Below are the band gaps of 9 crystals with the zinc-blende structure. We calculated them with PBEsol, using Quantum ESPRESSO. Structural relaxation was done first, with PBE, not with the method used for the values here. Bear in mind that the mean atomic mass is not a computed value. The formula fixes it.

| crystal | band gap (eV) | mean atomic mass (u) |
|---|---|---|
| AlN | 3.2 | 20.5 |
| AlP | 1.5 | 29.0 |
| AlAs | 1.4 | 51.0 |
| SnC | 0.6 | 65.4 |
| AlSb | 1.2 | 74.4 |
| RhGe | 0.0 | 87.8 |
| SiPb | 0.0 | 117.6 |
| CdTe | 0.5 | 120.0 |
| TlAs | 0.0 | 139.7 |

Crystals with a higher mean atomic mass tend to have a smaller band gap. The rule is not strict. CdTe is an exception. Its mean atomic mass is higher than that of RhGe (120.0 u against 87.8 u). Yet its band gap is larger: 0.5 eV against 0.0 eV.

For the 4 crystals that contain aluminium, the band gap averages 1.8 eV. For all the others it averages 0.2 eV. Look at this series, where one element moves down a group: AlN 3.2 eV, AlP 1.5 eV, AlAs 1.4 eV, AlSb 1.2 eV. The band gap falls at every step.